Table: electron affinity, ionisation energy and minimum direct gap of films with (110) faces

The table lists electron affinity, ionisation energy and minimum direct gap for 8 films with (110) faces, calculated with PBE+D3(BJ) in GPAW. Relaxation was done separately, with LDA, ahead of these calculations.

```
crystal,crystal structure,film,electron affinity (eV),ionisation energy (eV),minimum direct gap (eV)
GaSb(110),zinc blende,12.8 Å,3.98,4.46,0.835
Mg3Cd2O5(110),–,"8 Å, Cd at the surface",4.34,5.26,0.954
ZnSnP2(110),I-42d,7.9 Å,4.47,5.12,1.131
SiO2(110),C222_1,12.9 Å,4.42,6.77,2.348
SiS2(110),I-42d,17.1 Å,4.30,6.67,2.432
MgO(110),–,"8 Å, Mg at the surface",2.60,5.44,3.087
Si2N2O(110),Cmc2_1,14.0 Å,2.68,6.47,3.851
BeSe(110),zinc blende,5.4 Å,2.24,5.92,4.116
```

The minimum direct gap spans 0.835 eV (GaSb(110)) to 4.116 eV (BeSe(110)). Crystals with a larger minimum direct gap mostly have a smaller electron affinity. SiO2(110) and GaSb(110) run against this: SiO2(110) has the larger minimum direct gap (2.348 eV against 0.835 eV), yet its electron affinity is larger, 4.42 eV against 3.98 eV.